**Electronic permittivity, maximum zone-centre phonon frequency without LO shift and static permittivity computed for a set of crystals of two elements**

This table holds the electronic permittivity, maximum zone-centre phonon frequency without LO shift and static permittivity for 9 crystals of two elements. None of it is measured: the numbers were computed with PBE+D3(BJ)-ATM, using the unnamed plane-wave code.

| crystal | electronic relative permittivity | max. phonon at Γ, no LO shift (cm⁻¹) | static relative permittivity |
|---|---|---|---|
| SiO2 (P3_121) | 2.504 | 1120.89 | 5 |
| Y2O3 (P-3m1) | 4.433 | 495.03 | 20 |
| AlN (wurtzite) | 4.513 | 719.99 | 9 |
| GeO2 (rutile) | 4.522 | 805.23 | 15 |
| BN (wurtzite) | 4.611 | 1118.97 | 7 |
| AlN (P6_3/mmc) | 4.667 | 694.43 | 22 |
| La2O3 (P-3m1) | 4.796 | 433.88 | 28 |
| GaN (wurtzite) | 5.909 | 672.06 | 11 |
| GaN (zinc blende) | 6.022 | 530.14 | 11 |

Crystals with a higher maximum zone-centre phonon frequency without LO shift tend to have a lower static permittivity, though this is a tendency and not a strict rule. An exception to watch for is AlN (P6_3/mmc). Its maximum zone-centre phonon frequency without LO shift of 694.43 cm⁻¹ is above the 530.14 cm⁻¹ of GaN (zinc blende), and still its static permittivity (22) is higher than that of GaN (zinc blende) (11). The maximum zone-centre phonon frequency without LO shift ranges from 433.88 cm⁻¹ for La2O3 up to 1120.89 cm⁻¹ for SiO2.